For 9 phosphorus-doped crystals that contain carbon, the change in volume per atom, distance to the site's neighbours and substitution energy below were calculated with SevenNet-l3i5 using SevenNet.

| crystal | crystal structure | defect | change in volume (%) | mean distance to neighbours (Å) | substitution energy (eV) |
|---|---|---|---|---|---|
| ZrTiSeC | R3m | P-doped, cell of 28 atoms | -0.9 | 2.63 | 0.10 |
| Ta3Nb3B4C2 | P-3m1 | P-doped, cell of 36 atoms | 2.3 | 2.47 | -0.13 |
| TaNb2CN2 | C2 | P-doped, +2.4% biaxial strain in the (100) plane, cell of 24 atoms | 1.9 | 2.41 | 0.48 |
| Ta3CN2 | Cm | P-doped, cell of 36 atoms | 2.5 | 2.41 | 2.69 |
| Si4SnC5 | R3m | P-doped, cell of 30 atoms | 3.2 | 2.23 | 0.64 |
| Si5GeC6 | P3m1 | P-doped, cell of 48 atoms | 2.3 | 2.20 | 0.98 |
| Si14GeC | P-42m | P-doped, cell of 32 atoms | -0.2 | 1.87 | 0.05 |
| LaB5C | P4mm | P-doped, cell of 28 atoms | 3.1 | 1.87 | -0.11 |
| SiC | wurtzite | P-doped, cell of 36 atoms | -0.4 | 1.85 | 0.92 |

The change in volume per atom ranges from -0.9 % for P-doped ZrTiSeC to 3.2 % for P-doped Si4SnC5. No clear link between change in volume per atom and substitution energy appears here. All defects are neutral. Their energies are for atoms exchanged with the pure elements.